**Crystals of space group P-6m2: net spin moments per atom**

The table lists net spin moments per atom for 8 crystals of space group P-6m2, calculated with r2SCAN+rVV10 in VASP. All structures had been relaxed with PBE+D3(BJ) before these calculations. The mean atomic mass is fixed by the formula and is not a result of the runs.

| crystal | net moment per atom (μB) | mean atomic mass (u) |
|---|---|---|
| ReW2MoSe8 | 0.079 | 107 |
| ReWSe2S2 | 0.124 | 99 |
| ReMoSe2S2 | 0.126 | 84 |
| ReMoSe4 | 0.153 | 100 |
| ReTeS | 0.160 | 115 |
| ReMoTe4 | 0.166 | 132 |
| ReTeSe | 0.248 | 131 |
| V2SeS3 | 0.308 | 46 |

Of all entries, V2SeS3 has the largest net spin moment per atom, 0.308 μB, and ReW2MoSe8 the smallest net spin moment per atom, 0.079 μB. Sorting by net spin moment per atom gives no clear trend in mean atomic mass. Net spin moment per atom averages 0.131 μB over the 4 crystals that contain molybdenum and 0.210 μB over the remaining ones.